The table lists 10 crystals of space group Immm that contain sulfur with their mean nearest-neighbour distance, formation energy and density. We calculated these values with PBEsol, using GPAW. The calculations do not produce the mean atomic mass. We obtain it from the formula of each crystal.

| crystal | mean nearest-neighbour distance (Å) | formation energy (eV/atom) | density (g/cm³) | mean atomic mass (u) |
|---|---|---|---|---|
| Ag8S | 2.512 | 0.187 | 8.98 | 99.4 |
| Na2PtS2 | 2.596 | -0.871 | 5.14 | 61.0 |
| Ge3Se2S | 2.715 | -0.260 | 5.47 | 68.0 |
| Y3SeS2 | 2.722 | -2.059 | 5.36 | 68.3 |
| Cd3Se2S | 2.740 | -0.493 | 6.84 | 87.9 |
| Y3Se2S | 2.745 | -1.965 | 5.72 | 76.1 |
| CdPb2S3 | 2.771 | -0.537 | 7.31 | 103.8 |
| MgPb2Se2S | 2.790 | -0.752 | 6.96 | 104.8 |
| Sn3Se2S | 2.908 | -0.445 | 5.97 | 91.0 |
| SnPb2TeS2 | 2.939 | -0.423 | 7.36 | 120.8 |

A higher mean atomic mass usually goes with a higher density in this set. MgPb2Se2S and Ag8S run against this trend. MgPb2Se2S has the higher mean atomic mass (104.8 u against 99.4 u). Yet its density is lower (6.96 g/cm³ against 8.98 g/cm³). MgPb2Se2S is less dense than Ag8S despite its heavier atoms. The reason is the volume per atom, which is 25.01 Å³ for MgPb2Se2S and 18.39 Å³ for Ag8S. Since density is the mean atomic mass divided by this volume, the extra room outweighs the extra mass.